Each of the 10 films that contain zirconium in the table has been treated with HSE06@PBE in GPAW 26.7.0, and the ionisation energy, electron affinity and minimum direct gap given there are the results of these calculations. For the structures themselves, a prior relaxation with PBEsol was used.

| crystal | crystal structure | film | ionisation energy (eV) | electron affinity (eV) | minimum direct gap (eV) |
|---|---|---|---|---|---|
| ZrSe2(100) | Pca2_1 | 10.0 Å | 4.4 | 2.76 | 1.9 |
| BaZrS3(11-20) | P3m1 | 8.9 Å | 4.9 | 2.26 | 2.8 |
| Zr3Hf2O10(001) | – | 8 Å, Hf at the surface | 6.6 | 1.50 | 5.1 |
| ZrHfSeO3(010) | – | 10 Å, Se at the surface | 7.0 | 3.88 | 3.4 |
| Sr2ZrHfO6(100) | I4/m | 8.6 Å | 7.1 | 1.85 | 5.3 |
| Zr3Hf3S4O8(001) | – | 8 Å, S at the surface | 7.6 | 4.22 | 3.4 |
| Zr5S2O8(101) | – | 15 Å, S at the surface | 7.7 | 4.16 | 3.5 |
| ZrGeO4(100) | C2/m | 11.2 Å | 8.1 | 2.83 | 5.5 |
| ZrHfO4(010) | Pc | 5.0 Å | 8.4 | 3.20 | 5.3 |
| ZrO2(100) | – | 8 Å, O at the surface | 8.5 | 3.04 | 5.5 |

A larger minimum direct gap generally goes along with a higher ionisation energy in this table. The tendency is not without exceptions. Thus Zr3Hf2O10(001) has a larger minimum direct gap than Zr3Hf3S4O8(001) (5.1 eV against 3.4 eV), yet its ionisation energy is lower: 6.6 eV compared with 7.6 eV. Splitting the table, one finds a mean minimum direct gap of 3.2 eV among the 3 crystals that contain sulfur and of 4.6 eV among the others.